**Table of films that contain zinc with their minimum direct gap and surface energy**

The table lists the minimum direct gap and surface energy of 9 films that contain zinc, calculated with PBEsol in the unnamed plane-wave code.

```
crystal,crystal structure,film,minimum direct gap (eV),surface energy (J/m²)
MgZnO2(11-20),R-3m,7.5 Å,0.8,1.962
Zn3CdO4(11-20),P3m1,8.2 Å,0.9,0.851
ZnSnAsP(010),Cc,12.2 Å,0.8,0.710
ZnGa2S4(101),I-42m,18.6 Å,1.9,0.620
ZnBe2CdTe3Se(010),Cm,6.2 Å,1.7,0.397
Zn3Hg2S5(11-20),R3m,3.9 Å,2.0,0.264
HgZnTe2(110),I-42d,11.1 Å,1.0,0.256
ZnHgSe2(100),Pna2_1,3.6 Å,1.4,0.226
ZnHg4Te4Se(11-20),R3m,9.0 Å,0.7,0.170
```

The minimum direct gap ranges from 0.7 eV for ZnHg4Te4Se(11-20) to 2.0 eV for Zn3Hg2S5(11-20). The data give no clear link between the surface energy and the minimum direct gap.